**Computed outward shift of the neighbours, maximum shift of a host atom and maximum gap near the Fermi level of selected point defects in crystals that contain tellurium**

Table contents: outward shift of the neighbours, maximum shift of a host atom and maximum gap near the Fermi level of 10 point defects in crystals that contain tellurium, from PBE calculations performed with VASP 6.6.1.

```
crystal       crystal structure                                                                 defect  mean outward shift of neighbours (Å)  max. shift of a host atom (Å)  max. gap near the Fermi level (eV)
Na2Te              antifluorite                                           Na vacancy, cell of 23 atoms                                  0.07                           0.11                               2.049
In4TeSeS2                     –                Te-on-S antisite (site 1 of 2), sheet, cell of 32 atoms                                  0.07                           0.10                               1.414
ZnCdTe2                     R3m                   Te vacancy (next to 1 Cd and 3 Zn), cell of 27 atoms                                  0.01                           1.56                               1.153
MgCd2Te2Se                 P3m1                                           Mg vacancy, cell of 23 atoms                                 -0.02                           0.30                               1.099
Zn4TeSe3                  P-43m                                    Te-on-Se antisite, cell of 32 atoms                                  0.13                           0.13                               0.959
Sb4Te3S3                      –                S-on-Te antisite (site 1 of 3), sheet, cell of 20 atoms                                 -0.14                           0.35                               0.869
Bi3SbTe6                      –               Sb-on-Bi antisite (site 1 of 3), sheet, cell of 20 atoms                                 -0.06                           0.08                               0.747
Sb2As2Te3Se3                  –              As-on-Se antisite (next to 1 Sb), sheet, cell of 30 atoms                                  0.01                           0.23                               0.658
ZnHgTeSe                   Pmm2  Te vacancy, +0.5% biaxial strain in the (100) plane, cell of 31 atoms                                 -0.12                           0.84                               0.455
Zn2Cd2TeS3                 Pmm2                    Cd vacancy (next to 2 S and 2 Te), cell of 31 atoms                                 -0.30                           0.60                               0.436
```

The Na vacancy in Na2Te has the largest maximum gap near the Fermi level in the table (2.049 eV), and the Cd vacancy in Zn2Cd2TeS3 has the smallest maximum gap near the Fermi level (0.436 eV). Crystals with a larger outward shift of the neighbours tend to have a larger maximum gap near the Fermi level. Compared with the Te vacancy in ZnCdTe2, the Te-on-Se antisite in Zn4TeSe3 has a larger outward shift of the neighbours (0.13 Å against 0.01 Å), while its maximum gap near the Fermi level is smaller (0.959 eV against 1.153 eV).